The table holds calculated volume per atom and Young's modulus. It covers 10 crystals that contain barium. The calculations used PBEsol in Quantum ESPRESSO.

```
crystal	structure	volume per atom (Å³)	Young's modulus (GPa)
BaNaSrClO6	F-43m	12.272	137.62
Ba2TiSnO6	Fm-3m	13.307	252.73
BaZrO3	I4/mcm	14.637	214.38
BaO	P6_3/mmc	24.458	42.54
BaYSe2F	P4/mmm	26.393	83.83
Ba2SrCl6	P-62m	26.781	46.63
BaS	rock salt	31.893	65.95
BaSe	rock salt	35.256	57.53
Ba2SbCl	R-3m	38.226	33.10
Ba2TeSe	P4/mmm	38.779	50.47
```

- As a rule, the Young's modulus is lower where the volume per atom is larger. The rule is not strict.
- Compare BaS and BaO. The volume per atom of BaS is larger: 31.893 Å³ against 24.458 Å³. But its Young's modulus is higher: 65.95 GPa against 42.54 GPa.
- Ba2TeSe has the largest volume per atom in the table, 38.779 Å³. BaNaSrClO6 has the smallest volume per atom, 12.272 Å³.